We calculate the minimum optical phonon frequency, refractive index and band gap of 10 crystals of space group I-42d with r2SCAN in the unnamed plane-wave code and collect the values in the table below.

| crystal | min. optical phonon at Γ (cm⁻¹) | long-wavelength refractive index | band gap (eV) |
|---|---|---|---|
| ZnSiAs2 | 81.22 | 3.315 | 1.43 |
| Ga2SiS | 85.18 | 3.196 | 1.70 |
| Zn2TeSe | 63.87 | 2.684 | 1.73 |
| SnSe2 | 43.65 | 2.503 | 1.70 |
| LiAlTe2 | 54.53 | 2.358 | 2.78 |
| LiGaSe2 | 76.12 | 2.309 | 2.70 |
| HfSe2 | 50.86 | 2.286 | 2.16 |
| LiBS2 | 165.86 | 2.258 | 2.82 |
| Mg2TeSe | 67.61 | 2.160 | 3.01 |
| LiAlSe2 | 81.73 | 2.137 | 3.54 |

The band gap peaks at 3.54 eV for LiAlSe2 and bottoms out at 1.43 eV for ZnSiAs2. The refractive index and the band gap largely move in opposite directions. LiAlTe2 and HfSe2 go against this tendency: LiAlTe2 has the higher refractive index (2.358 against 2.286), yet its band gap is larger (2.78 eV against 2.16 eV). Crystals that contain lithium (4 of them) reach a mean band gap of 2.96 eV, against 1.96 eV for the rest.